**Computed surface energy, density of states near the Fermi level, mean nearest-neighbour distance and work function of films with (101) faces**

Here we turn to 13 films with (101) faces. Their surface energy, density of states near the Fermi level, mean nearest-neighbour distance and work function, as listed in the table, come from calculations with PBE performed in VASP 6.6.1.

| crystal | crystal structure | film | surface energy (J/m²) | DOS within 0.2 eV of the Fermi level (states/eV per atom) | mean nearest-neighbour distance (Å) | work function (eV) |
|---|---|---|---|---|---|---|
| Zr2Zn(101) | I4/mmm | 12.6 Å | 1.655 | 1.111 | 2.921 | 3.4 |
| ZnIn2(101) | I4/mcm | 8.7 Å | 0.440 | 0.475 | 2.878 | 3.9 |
| PdPb2(101) | I4/mcm | 4.5 Å | 0.475 | 0.512 | 2.818 | 4.0 |
| La2InCu2(101) | P4/mbm | 5.3 Å | 0.930 | 0.901 | 2.740 | 2.7 |
| Nb2WMo2(101) | I4/mmm | 6.3 Å | 3.135 | 1.083 | 2.596 | 3.6 |
| CoPt(101) | P4/mmm | 13.1 Å | 1.702 | 1.193 | 2.586 | 5.2 |
| Sc2Co(101) | I4/mcm | 10.5 Å | 1.322 | 1.230 | 2.571 | 3.4 |
| Ta2Co(101) | I4/mcm | 7.7 Å | 2.768 | 1.147 | 2.490 | 4.3 |
| FeNi(101) | P4/mmm | 12.4 Å | 2.131 | 0.817 | 2.485 | 4.9 |
| BaCo2As2(101) | I4/mmm | 11.4 Å | 0.815 | 0.839 | 2.476 | 4.0 |
| BaNi2P2(101) | I4/mmm | 11.3 Å | 0.735 | 0.680 | 2.422 | 4.1 |
| CoIrSi4(101) | P4/mmm | 9.6 Å | 1.206 | 0.509 | 2.329 | 5.0 |
| CuO(101) | P4_2/mmc | 7.7 Å | 0.602 | 0.718 | 1.882 | 5.4 |

Where the density of states near the Fermi level is higher, the surface energy is usually higher too. The tendency is not without exceptions. Thus Sc2Co(101) has a higher density of states near the Fermi level than Nb2WMo2(101) (1.230 states/eV per atom against 1.083 states/eV per atom), yet its surface energy is lower: 1.322 J/m² compared with 3.135 J/m².

A further exception is provided by CuO(101) and CoIrSi4(101). Although CuO(101) has the higher density of states near the Fermi level (0.718 states/eV per atom against 0.509 states/eV per atom), its surface energy is lower than that of CoIrSi4(101) (0.602 J/m² against 1.206 J/m²). At the upper end of the density of states near the Fermi level values stands Sc2Co(101) with 1.230 states/eV per atom. The lower end is held by ZnIn2(101), with 0.475 states/eV per atom.